## Band gap and heat capacity at 300 K across a set of crystals of three elements

The table gives calculated values of the band gap and heat capacity at 300 K for 14 crystals of three elements. The calculations were done in VASP 6.6.1 with r2SCAN.

| crystal | structure | band gap (eV) | isobaric heat capacity at 300 K (J/(K·mol of atoms)) |
|---|---|---|---|
| MgHg3Te4 | P-43m | 0.3 | 24.35 |
| NbPtSi | Pnma | 0.0 | 23.21 |
| HfPtSi | Pnma | 0.0 | 23.02 |
| PtRhSi | half-Heusler | 0.0 | 22.87 |
| HfWSi | Pnma | 0.0 | 22.80 |
| ZrMoSi | Pnma | 0.0 | 22.59 |
| Al6As5N | P31m | 1.3 | 21.14 |
| YSc2N3 | P-3m1 | 0.4 | 19.81 |
| Zr3HfO8 | I-42m | 4.7 | 19.34 |
| ScNbO4 | P2/c | 4.0 | 18.71 |
| Zr2AlB6 | R-3m | 0.0 | 16.36 |
| TiSi3O8 | Cmmm | 2.2 | 15.21 |
| Si3GeC4 | P-43m | 2.0 | 14.09 |
| GaB3N4 | P-43m | 4.2 | 11.64 |

The highest heat capacity at 300 K is found for MgHg3Te4 and the lowest for GaB3N4, with values of 24.35 J/(K·mol of atoms) and 11.64 J/(K·mol of atoms). On the whole, the band gap tends to be smaller where the heat capacity at 300 K is higher. Al6As5N and Zr2AlB6 go against this tendency. Al6As5N has the higher heat capacity at 300 K of the two (21.14 J/(K·mol of atoms) against 16.36 J/(K·mol of atoms)), but its band gap (1.3 eV) is larger than that of Zr2AlB6 (0.0 eV). If the table is split, the 3 crystals that contain platinum give a mean heat capacity at 300 K of 23.03 J/(K·mol of atoms), and the remaining crystals give 18.73 J/(K·mol of atoms).